### Worked example: densities of states near the Fermi level of crystals of space group C2/m

The densities of states near the Fermi level of 9 crystals of space group C2/m were calculated with r2SCAN+rVV10 in VASP 6.6.1, and the results are collected in the following table. Before these calculations, the structures were relaxed with PBE, a different method. Note that the column for the mean atomic mass comes from the formula alone and not from the calculations.

| crystal | DOS within 0.2 eV of the Fermi level (states/eV per atom) | mean atomic mass (u) |
|---|---|---|
| Ge4C | 0.06 | 61 |
| CrFeB8 | 0.09 | 19 |
| ZrHfH4 | 0.18 | 46 |
| Al5In | 0.39 | 42 |
| Ge3Sn4 | 0.44 | 99 |
| W2Mo | 0.45 | 155 |
| NiCu4 | 0.45 | 63 |
| Pb2BiAsS6 | 0.48 | 89 |
| Nb3Mo4 | 0.50 | 95 |

There is a general tendency for the mean atomic mass to be higher in crystals whose density of states near the Fermi level is higher, even if not every pair follows it. Al5In and Ge4C go against this tendency. Al5In has the higher density of states near the Fermi level (0.39 states/eV per atom against 0.06 states/eV per atom), yet its mean atomic mass is lower: 42 u against 61 u. The density of states near the Fermi level ranges from 0.06 states/eV per atom for Ge4C up to 0.50 states/eV per atom for Nb3Mo4.